The table lists band gaps for 7 crystals that contain chlorine, calculated with r2SCAN in GPAW 26.7.0. Relaxation of the structures had been done earlier, with LDA. The mean atomic mass is not a calculated result but follows from the formula.

```
crystal,mean atomic mass (u),band gap (eV)
Li5AgCl6 (C2/m),30,4.4
Li5AuCl6 (C2/m),37,3.6
LiAgCl2 (I4_1/amd),46,2.2
AlCdS2Cl (P2/m),48,2.0
InCdS2Cl (P2/m),65,1.2
ScCdS2Cl (P2/m),51,1.2
CuSbCl4 (P2/m),55,1.0
```

- The band gap is largest for Li5AgCl6 (4.4 eV) and smallest for CuSbCl4 (1.0 eV).
- Crystals with a larger band gap tend to have a lower mean atomic mass.
- Not every pair fits. Although the band gap of InCdS2Cl is larger than that of CuSbCl4 (1.2 eV, 1.0 eV), its mean atomic mass, 65 u, is higher than the 55 u of CuSbCl4.
- Crystals that contain lithium (3 in the table) average 3.4 eV in band gap, while the others average 1.4 eV.